**Calculated maximum shift of a host atom and outward shift of the neighbours of tin vacancies**

I calculated the maximum shift of a host atom and outward shift of the neighbours of 15 tin vacancies with PBEsol, using the unnamed code, and collect the results in the table below.

| crystal | crystal structure | defect | max. shift of a host atom (Å) | mean outward shift of neighbours (Å) |
|---|---|---|---|---|
| Ge2Sn | P3m1 | Sn vacancy (site 2 of 2), cell of 23 atoms | 2.254 | -0.74 |
| GeSn4Te2S3 | Cm | Sn vacancy (site 3 of 4), cell of 29 atoms | 0.193 | 0.17 |
| Si7Sn3 | R3m | Sn vacancy (site 3 of 3), cell of 29 atoms | 0.789 | -0.74 |
| GeSn4Te5 | R-3m | Sn vacancy (site 2 of 2), cell of 29 atoms | 0.185 | -0.02 |
| SnBi | Imm2 | Sn vacancy, +2.4% biaxial strain in the (100) plane, cell of 31 atoms | 0.307 | -0.10 |
| SiSn | zinc blende | Sn vacancy, cell of 31 atoms | 0.711 | -0.71 |
| Na4SnO4 | P-1 | Sn vacancy, cell of 35 atoms | 0.439 | 0.24 |
| Co2AuSn | Pmmm | Sn vacancy, +1% biaxial strain in the (100) plane, cell of 31 atoms | 0.270 | -0.17 |
| La3Co4Sn13 | Pm-3n | Sn vacancy (12-fold site), cell of 39 atoms | 0.041 | 0.03 |
| SiSn5 | P-3m1 | Sn vacancy (site 5 of 5), cell of 35 atoms | 0.725 | -0.65 |
| SiGe3Sn4 | Pm | Sn vacancy (site 1 of 4), cell of 31 atoms | 0.576 | -0.51 |
| Sn | diamond | Sn vacancy, cell of 31 atoms | 0.649 | -0.65 |
| SiGe6Sn5 | P31m | Sn vacancy (site 1 of 2), cell of 35 atoms | 0.641 | -0.56 |
| Si3Ge4Sn | P-43m | Sn vacancy, cell of 31 atoms | 0.329 | -0.33 |
| CuAu5Sn6 | P-3m1 | Sn vacancy (site 3 of 3), cell of 35 atoms | 0.076 | 0.02 |

The maximum shift of a host atom ranges from 0.041 Å for the Sn vacancy in La3Co4Sn13 to 2.254 Å for the Sn vacancy in Ge2Sn. On the whole, the outward shift of the neighbours falls as the maximum shift of a host atom rises: where the maximum shift of a host atom is larger, the outward shift of the neighbours is mostly smaller. An exception is the Sn vacancy in Na4SnO4: its maximum shift of a host atom of 0.439 Å is larger than that of the Sn vacancy in GeSn4Te5 (0.185 Å), but its outward shift of the neighbours is larger, 0.24 Å compared with -0.02 Å.